### Density and band gap of crystals that contain oxygen

All values in this table were calculated with LDA, using SIESTA 5.4.2. It covers the density and band gap of 10 crystals that contain oxygen.

| crystal | structure | density (g/cm³) | band gap (eV) |
|---|---|---|---|
| InAg5BiO6 | P312 | 8.56 | 0.000 |
| In2Cd3O6 | R3m | 6.89 | 0.000 |
| Ni2SeO | R-3m | 7.87 | 0.000 |
| KNbO3 | cubic perovskite | 4.81 | 1.428 |
| ZrHfPb2O6 | R3m | 9.26 | 2.837 |
| SrCa3O4 | Pm-3m | 4.02 | 3.086 |
| GeO2 | P3_121 | 4.60 | 3.110 |
| SrHf2PbO6 | P4/nbm | 9.37 | 3.244 |
| MgO | zinc blende | 2.84 | 3.579 |
| ZrHf3O8 | Cmmm | 8.56 | 3.652 |

The data showed no consistent trend between the band gap and the density.